### Films that contain sulfur: electron affinity and minimum direct gap

The table lists the electron affinity and minimum direct gap of 7 films that contain sulfur. All values were calculated with LDA in VASP.

| crystal | crystal structure | film | electron affinity (eV) | minimum direct gap (eV) |
|---|---|---|---|---|
| Na2SO4(010) | Fddd | 7.1 Å | 2.27 | 4.42 |
| Mg4Se3S(11-20) | R3m | 6.2 Å | 3.52 | 2.63 |
| Zn2GeS4(101) | I-42m | 9.3 Å | 3.85 | 2.52 |
| SrPb2S3(001) | – | 9 Å, Pb at the surface | 3.76 | 0.96 |
| Zr2SN2(11-20) | P6_3/mmc | 3.6 Å | 4.65 | 0.91 |
| K2PtS2(010) | Immm | 10.3 Å | 4.09 | 0.72 |
| Hg2TeS(11-20) | R3m | 8.7 Å | 4.67 | 0.61 |

The electron affinity of Hg2TeS(11-20) is the largest in this set, at 4.67 eV. At the other end, Na2SO4(010) has an electron affinity of 2.27 eV. In this table, the minimum direct gap mostly falls as the electron affinity rises. A few crystals may depart from this. Compare Zn2GeS4(101) with SrPb2S3(001). The electron affinity is 3.85 eV for Zn2GeS4(101) and 3.76 eV for SrPb2S3(001). The minimum direct gap, however, is 2.52 eV for Zn2GeS4(101) and 0.96 eV for SrPb2S3(001), so that of Zn2GeS4(101) is larger.